## Surface energy, mean nearest-neighbour distance, band gap and electron affinity of films with (010) faces that contain oxygen, calculated values

I computed the surface energy, mean nearest-neighbour distance, band gap and electron affinity for 10 films with (010) faces that contain oxygen with PBEsol, using GPAW, and collect the results in the following table.

\begin{tabular}{lrrrrrr}
\hline
crystal & crystal structure & film & surface energy (J/m²) & mean nearest-neighbour distance (Å) & band gap (eV) & electron affinity (eV) \\
\hline
KTlO(010) & C2/m & 5.4 Å & 0.4 & 2.3222 & 0.8 & 2.49 \\
Pb2O3(010) & Cmcm & 5.5 Å & 0.3 & 2.2048 & 1.6 & 3.87 \\
Na2ZnSnO4(010) & C2/m & 6.3 Å & 1.2 & 2.0757 & 1.3 & 3.78 \\
TaNO(010) & P2\_1/c & 10.1 Å & 3.3 & 1.9834 & 0.7 & 2.54 \\
YVPb2O6(010) & Amm2 & 9.3 Å & 0.7 & 1.9701 & 2.3 & 3.76 \\
PtGeO3(010) & Cc & 5.9 Å & 1.3 & 1.8686 & 0.4 & 5.57 \\
TaAlO4(010) & C2/c & 5.0 Å & 1.8 & 1.8370 & 3.1 & 3.68 \\
TiO2(010) & P2\_1/c & 4.9 Å & 1.8 & 1.8070 & 2.9 & 3.82 \\
Na2SO4(010) & Fddd & 7.3 Å & 0.4 & 1.7228 & 4.3 & 2.03 \\
PbCO3(010) & Pnma & 5.2 Å & 0.4 & 1.5005 & 3.8 & 2.87 \\
\hline
\end{tabular}

In this table Na2SO4(010) has the largest band gap, 4.3 eV, and PtGeO3(010) the smallest, 0.4 eV. The band gap and the mean nearest-neighbour distance tend to move in opposite directions: where the band gap is larger, the mean nearest-neighbour distance is mostly smaller. The tendency does not hold for Pb2O3(010) and PtGeO3(010): although the band gap of Pb2O3(010) (1.6 eV) is larger than that of PtGeO3(010) (0.4 eV), the mean nearest-neighbour distance of Pb2O3(010) (2.2048 Å) is larger than that of PtGeO3(010) (1.8686 Å).